MACE-MPA-0 calculations with MACE were performed for 11 crystals of space group P4/mmm, and the resulting elastic constant C44, maximum zone-centre phonon frequency without LO shift and elastic constant C33 are given in the table.

```
crystal     C44 (GPa)  max. phonon at Γ, no LO shift (cm⁻¹)  C33 (GPa)
LiMg6InO8         114                                   642        236
La2Al8Mo           60                                   315        118
CsGeI2Br           10                                    63         39
MgZr2As3Cl         17                                   226        168
WTeO6              66                                   798        487
NbCrCN             77                                   420        460
MgTiAl2O6         107                                   856        368
Ba3Nb2SnO9         66                                   523        244
ZrTaSi2            39                                   370        368
TaNbCN             63                                   460        491
Cs2AuSbI6           5                                   106         13
```

- The highest elastic constant C44 is found for LiMg6InO8 (114 GPa), the lowest for Cs2AuSbI6 (5 GPa).
- A broad positive correlation between maximum zone-centre phonon frequency without LO shift and elastic constant C44 is observed, with a higher maximum zone-centre phonon frequency without LO shift mostly going together with a higher elastic constant C44.
- This tendency is not followed by WTeO6 and NbCrCN. Although the maximum zone-centre phonon frequency without LO shift of WTeO6 is higher (798 cm⁻¹ against 420 cm⁻¹), its elastic constant C44 of 66 GPa is lower than the 77 GPa of NbCrCN.
- The 4 crystals that contain oxygen show a mean elastic constant C44 of 88 GPa, compared with 39 GPa for the remaining ones.